Point defects in crystals that contain aluminium: density of states near the Fermi level and distance to the site's neighbours

This memo reports density of states near the Fermi level and distance to the site's neighbours for 14 point defects in crystals that contain aluminium. All values come from PBE calculations in VASP 6.6.1.

```
crystal,crystal structure,defect,DOS within 0.4 eV of the Fermi level (states/eV per atom),mean distance to neighbours (Å)
Zr4AlCdC2,P-6m2,"Zn-doped, −0.75% biaxial strain in the (0001) plane, cell of 32 atoms",0.591,3.1701
ZrAl3,I4/mmm,"Cd-doped, cell of 32 atoms",0.277,2.9599
TiTaNbAl9,Fmm2,"Cd-doped, cell of 36 atoms",0.307,2.8791
TaNb3Al12,Pmmm,4.17% Ge,0.187,2.8474
CaAl2,cubic Laves,"Zn-doped, cell of 24 atoms",0.526,2.8164
ZnAl4Cu,I422,"Cd-doped, cell of 24 atoms",0.282,2.7795
Hf2Al3Cu,R-3m,"Pb-doped, cell of 24 atoms",0.635,2.7586
GaAl3As4,P2/m,"Si-doped, cell of 32 atoms",0.324,2.6113
AlCo,P4/mmm,"Fe-doped, −0.5% biaxial strain in the (001) plane, cell of 32 atoms",0.484,2.4538
Ti3AlC2,P6_3/mmc,25% P,0.486,2.4364
TiAlC2,R-3m,"S-doped, cell of 28 atoms",0.353,2.3818
Nb4AlC3,P6_3/mmc,12.5% Hf,0.249,2.2246
Nb3AlCN3,Pmm2,"B-doped, cell of 32 atoms",0.344,2.2034
Mn2AlB2,Cmmm,"C-doped, cell of 25 atoms",0.602,1.6819
```

In this set the distance to the site's neighbours does not follow the density of states near the Fermi level in any clear way.